### Computed ionisation energy, electron affinity and band gap for selected films that contain oxygen

We calculated the ionisation energy, electron affinity and band gap for 9 films that contain oxygen with vdW-DF in SIESTA. The results are given in the table. The calculations started from structures that had been relaxed with PBE.

\begin{tabular}{lrrrrr}
\hline
crystal & crystal structure & film & ionisation energy (eV) & electron affinity (eV) & band gap (eV) \\
\hline
BiVO4(110) & I4\_1/amd & 7.8 Å & 7.4 & 5.2 & 2.2 \\
Ba2CaMoO6(110) & Fm-3m & 12.0 Å & 4.8 & 2.8 & 2.0 \\
MgGeO3(001) & C2/c & 10.3 Å & 6.6 & 4.5 & 2.1 \\
AlGaO3(100) & C2/m & 11.8 Å & 7.0 & 3.9 & 3.1 \\
PbSbAsO6(11-20) & P312 & 7.8 Å & 7.2 & 4.8 & 2.4 \\
LiTaO3(11-20) & R3c & 7.8 Å & 7.1 & 4.1 & 3.0 \\
Al2O3(0001) & R-3c & 4.4 Å & 5.8 & 2.4 & 3.4 \\
V2Cd2O7(110) & C2/m & 16.6 Å & 7.2 & 4.6 & 2.6 \\
TiO2(001) & rutile & 4.5 Å & 5.3 & 3.9 & 1.3 \\
\hline
\end{tabular}

At one end of the range stood BiVO4(110), with an electron affinity of 5.2 eV, the largest electron affinity in the table. At the other end stood Al2O3(0001), with 2.4 eV. As a rule, though not without exceptions, the crystals with the larger electron affinity were also those with the higher ionisation energy. One exception was Ba2CaMoO6(110). Its electron affinity of 2.8 eV was larger than the 2.4 eV of Al2O3(0001), but its ionisation energy of 4.8 eV was lower than the 5.8 eV of Al2O3(0001).